The table below lists the density, mean nearest-neighbour distance and density of states near the Fermi level of 7 crystals that contain zirconium, all calculated with PBEsol in VASP 6.6.1.

| crystal | density (g/cm³) | mean nearest-neighbour distance (Å) | DOS within 0.2 eV of the Fermi level (states/eV per atom) |
|---|---|---|---|
| ScZrNi3Ru3 (P-4m2) | 9.4 | 2.6488 | 1.012 |
| Zr4HfN5 (Immm) | 8.7 | 2.2603 | 0.302 |
| Zr2Ti2CN3 (R3m) | 6.4 | 2.1819 | 0.341 |
| ZrVNi4 (C2/m) | 8.3 | 2.4670 | 0.610 |
| Zr4Cu3Ir (P4/mmm) | 9.1 | 2.8035 | 0.973 |
| Zr4In2CN (P-3m1) | 7.4 | 2.4783 | 0.349 |
| Zr2Hf2Si3Ge (Pm) | 8.4 | 2.5814 | 0.262 |

Where the mean nearest-neighbour distance is larger, the density is usually higher too. An exception to watch for is Zr4In2CN. Its mean nearest-neighbour distance of 2.4783 Å is above the 2.2603 Å of Zr4HfN5, and still its density (7.4 g/cm³) is lower than that of Zr4HfN5 (8.7 g/cm³). No crystal in the table has a density above that of ScZrNi3Ru3 (9.4 g/cm³) or below that of Zr2Ti2CN3 (6.4 g/cm³).